## Minimum direct gap, electron affinity and ionisation energy in films that contain indium

This table reports calculated minimum direct gap, electron affinity and ionisation energy for 10 films that contain indium. The calculations used PBE+D3(BJ) in VASP. Structural relaxation preceded the calculations and was carried out with PBE.

```
crystal	crystal structure	film	minimum direct gap (eV)	electron affinity (eV)	ionisation energy (eV)
Al2InP3(010)	–	12 Å, P at the surface	1.7	4.406	5.531
LiInO2(001)	I4_1/amd	7.1 Å	1.4	4.419	5.294
Al2GaInP4(010)	Cm	9.9 Å	1.4	4.373	5.498
Ga4InAs5(100)	Imm2	8.3 Å	1.0	3.912	4.948
InAgSe2(110)	I-42d	8.8 Å	1.0	4.583	5.615
InBP2(11-20)	P3m1	7.3 Å	1.0	4.237	4.841
ZnIn2Se4(101)	I-42m	15.7 Å	0.9	4.869	5.755
InAs(110)	zinc blende	8.7 Å	0.8	4.111	4.900
Al2InP2N(010)	–	12 Å, N at the surface	0.5	4.269	4.808
GaInSb2(11-20)	R3m	11.4 Å	0.5	4.068	4.524
```

The electron affinity of ZnIn2Se4(101), 4.869 eV, is the largest electron affinity in the set. At the other end lies Ga4InAs5(100), with 3.912 eV. For the majority of entries, a higher ionisation energy is accompanied by a larger electron affinity. The tendency does not hold for Ga4InAs5(100) relative to Al2InP2N(010): with 4.948 eV against 4.808 eV, Ga4InAs5(100) has the higher ionisation energy, but its electron affinity of 3.912 eV is smaller than that of Al2InP2N(010), 4.269 eV. A mean electron affinity of 4.118 eV is found for the 3 crystals that contain gallium, against 4.413 eV for the rest.